### The minimum direct gap and elastic constant C44 of crystals that contain beryllium from calculation

The minimum direct gap and elastic constant C44 reported here for 12 crystals that contain beryllium are calculated values. I obtained them with PBEsol, as implemented in VASP, and list them in the table.

```
crystal       structure  minimum direct gap (eV)  C44 (GPa)
K2Be2BiAs         P-6m2                    0.205       15.6
NaBeBi         P6_3/mmc                    0.741       11.5
Be5Pt             F-43m                    0.760      163.3
BeCd3Se2S2         P3m1                    0.843       15.1
K4BeSb2            R-3m                    1.074        2.6
ZnBeGeSnP4          I-4                    1.142       63.7
Be3Cd3SeS5         P3m1                    1.613       22.8
Zn2BeS3            P3m1                    2.746       35.8
BeH2             rutile                    4.292       68.6
BeH2             P3_121                    5.620       36.7
BeO         zinc blende                    7.417      212.6
BeO           rock salt                    8.557      302.4
```

The elastic constant C44 and the minimum direct gap broadly go together in this table. A higher elastic constant C44 usually comes with a larger minimum direct gap. This does not hold for Be5Pt and Be3Cd3SeS5. Although Be5Pt has the higher elastic constant C44 (163.3 GPa against 22.8 GPa), its minimum direct gap (0.760 eV) is smaller than that of Be3Cd3SeS5 (1.613 eV). The comparison of K2Be2BiAs with K4BeSb2 runs against the tendency too: the elastic constant C44 is higher for K2Be2BiAs (15.6 GPa) than for K4BeSb2 (2.6 GPa), but the minimum direct gap of K2Be2BiAs (0.205 eV) is smaller than the 1.074 eV I calculate for K4BeSb2.